Density of states near the Fermi level and substitution energy of chlorine-doped crystals that contain nitrogen

For each of 9 chlorine-doped crystals that contain nitrogen, the table gives density of states near the Fermi level and substitution energy. These are r2SCAN results obtained with the unnamed code.

```
crystal,crystal structure,defect,DOS within 0.4 eV of the Fermi level (states/eV per atom),substitution energy (eV)
Zr6CN3,R3,"Cl-doped, cell of 40 atoms",0.48,2.2
W2MoN3,R32,"Cl-doped, cell of 24 atoms",0.45,4.5
WMoN2,P6_3/mmc,"Cl-doped, cell of 32 atoms",0.44,5.0
Nb2CN,P-6m2,"Cl-doped, cell of 48 atoms",0.43,0.4
MoN,P6_3mc,"Cl-doped, cell of 32 atoms",0.38,3.7
Nb5C2N3,P-6m2,"Cl-doped, cell of 40 atoms",0.33,0.0
Zr2CN,R-3m,"Cl-doped, cell of 28 atoms",0.25,3.0
Hf3TiC2N2,P4mm,"Cl-doped, cell of 32 atoms",0.24,2.6
HfWN2,P-6m2,"Cl-doped, cell of 36 atoms",0.24,5.6
```

Mean density of states near the Fermi level: 0.42 states/eV per atom for the 3 crystals that contain molybdenum, 0.33 states/eV per atom for the rest. No clear connection between density of states near the Fermi level and substitution energy is apparent here. Neutral defects only. The reference for exchanged atoms is the pure elements.